We computed the elastic constant C12, formation energy and elastic constant C44 of 7 crystals of space group Pm-3m with PET-OMat-S in UPET. The values are listed below.

| crystal | C12 (GPa) | formation energy (eV/atom) | C44 (GPa) |
|---|---|---|---|
| La3InSi | 2.31 | −0.26 | 15 |
| Sc3AlSi | 5.30 | −0.13 | 23 |
| SrCd3Se4 | 29.09 | −0.81 | 22 |
| TiTa3B4 | 91.77 | −0.63 | 91 |
| Sc4CN3 | 107.45 | −1.51 | 116 |
| Co3NiSi8 | 131.42 | −0.45 | 73 |
| CoW15 | 199.61 | 0.07 | 133 |

In most cases, a higher elastic constant C44 goes together with a higher elastic constant C12. A comparison of Sc3AlSi with SrCd3Se4 runs against this tendency: Sc3AlSi has a higher elastic constant C44 (23 GPa against 22 GPa), and yet its elastic constant C12, 5.30 GPa, is lower than the 29.09 GPa of SrCd3Se4. Of all entries, CoW15 shows the highest elastic constant C12, at 199.61 GPa, while La3InSi shows the lowest elastic constant C12, at 2.31 GPa.